### Calculated density of states near the Fermi level and net spin moment per atom of films with (100) faces

In what follows, 6 films with (100) faces are compared by their density of states near the Fermi level and net spin moment per atom, all calculated with r2SCAN in the unnamed code. The crystal structures had been relaxed with PBEsol before these calculations.

| crystal | crystal structure | film | DOS within 0.2 eV of the Fermi level (states/eV per atom) | net moment per atom (μB) |
|---|---|---|---|---|
| Ti2Nb2SO7(100) | – | 13 Å, S at the surface | 0.36 | 0.1 |
| LaYMn2As2(100) | – | 8 Å, Y at the surface | 0.86 | 0.7 |
| FeP(100) | Pnma | 7.6 Å | 0.71 | 0.8 |
| Co3Ru3Si3Ge2Sn(100) | – | 14 Å, Sn at the surface | 0.42 | 0.2 |
| VO2(100) | rutile | 4.5 Å | 0.33 | 0.3 |
| FeCoB2(100) | I-4m2 | 7.3 Å | 0.50 | 0.6 |

Broadly, the net spin moment per atom and the density of states near the Fermi level move in the same direction: the larger the one, the higher the other, with some exceptions. For FeP(100), the net spin moment per atom of 0.8 μB exceeds the 0.7 μB of LaYMn2As2(100), yet its density of states near the Fermi level is lower, 0.71 states/eV per atom against 0.86 states/eV per atom, contrary to the trend. At the top of the range in density of states near the Fermi level stands LaYMn2As2(100) with 0.86 states/eV per atom, while VO2(100), with 0.33 states/eV per atom, sits at the bottom.